The following table gives the density of states near the Fermi level and work function of 12 films with (100) faces, as calculated with LDA in VASP 6.6.1. The atomic positions and cell shapes were taken from an earlier relaxation with PBEsol.

| crystal | crystal structure | film | DOS within 0.2 eV of the Fermi level (states/eV per atom) | work function (eV) |
|---|---|---|---|---|
| LaSi2(100) | I4_1/amd | 10.7 Å | 0.535 | 3.690 |
| Zr3Ga2(100) | P4/mbm | 10.9 Å | 1.289 | 3.921 |
| Ti2Si3Ge(100) | C2 | 4.2 Å | 0.692 | 4.466 |
| GaSb(100) | I-4m2 | 13.6 Å | 0.443 | 4.547 |
| ZrCo2Si2(100) | I4/mmm | 7.4 Å | 1.016 | 4.766 |
| MoP2(100) | C2/m | 3.7 Å | 0.578 | 4.864 |
| ZrCuSi2(100) | P4/nmm | 3.7 Å | 0.694 | 4.877 |
| ThSb2(100) | – | 9 Å, Sb at the surface | 0.682 | 5.023 |
| Co2C(100) | Pnnm | 6.5 Å | 1.071 | 5.027 |
| Pt2SiGe(100) | Pmma | 9.8 Å | 0.192 | 5.091 |
| RhRu(100) | C2 | 9.1 Å | 1.248 | 5.117 |
| TlCu2Te2(100) | I4/mmm | 7.8 Å | 0.528 | 5.149 |

The density of states near the Fermi level did not follow the work function in any recognizable way among these crystals.